Table of maximum atomic spin moment and gap between filled and empty levels: point defects in crystals that contain gallium

The maximum atomic spin moment and gap between filled and empty levels below were calculated for 9 point defects in crystals that contain gallium with HSE06@PBE, using GPAW 26.7.0. The structures used here were relaxed with PBE in advance.

```
crystal,crystal structure,defect,max. spin moment of an atom (μB),gap between filled and empty levels (eV)
AlGa2N3,P3m1,"N interstitial, cell of 37 atoms",0.22,1.964
AlGaO3,C2/m,8.33% N,0.24,1.764
Al2Ga3InN6,P3m1,"N interstitial, cell of 37 atoms",0.22,1.180
GaInS3,Cm,25% Cd,0.30,1.102
AlGaInN3,Pmm2,"Ga vacancy, cell of 23 atoms",0.28,0.576
GaSe,–,"5.56% As, sheet",0.16,0.550
Ga2S3,Cc,"Ga vacancy (site 1 of 2), cell of 29 atoms",0.18,0.545
Ga2SeS,–,"Ga vacancy (next to 1 Ga, 2 S and 1 Se), sheet, cell of 35 atoms",0.17,0.349
AlGa5Se6,–,"Ga vacancy (site 3 of 3), sheet, cell of 35 atoms",0.15,0.317
```

- The maximum atomic spin moment is mostly larger where the gap between filled and empty levels is larger.
- The N interstitial in AlGa2N3 and GaInS3 with 25% Cd break the pattern. The gap between filled and empty levels of the N interstitial in AlGa2N3 is larger (1.964 eV against 1.102 eV), but its maximum atomic spin moment is smaller (0.22 μB against 0.30 μB).
- The N interstitial in Al2Ga3InN6 and the Ga vacancy in AlGaInN3 are another exception. The N interstitial in Al2Ga3InN6 has the larger gap between filled and empty levels (1.180 eV against 0.576 eV), yet its maximum atomic spin moment is smaller than that of the Ga vacancy in AlGaInN3 (0.22 μB against 0.28 μB).
- Mean maximum atomic spin moment: 0.27 μB for the 3 crystals that contain indium, 0.19 μB for the rest.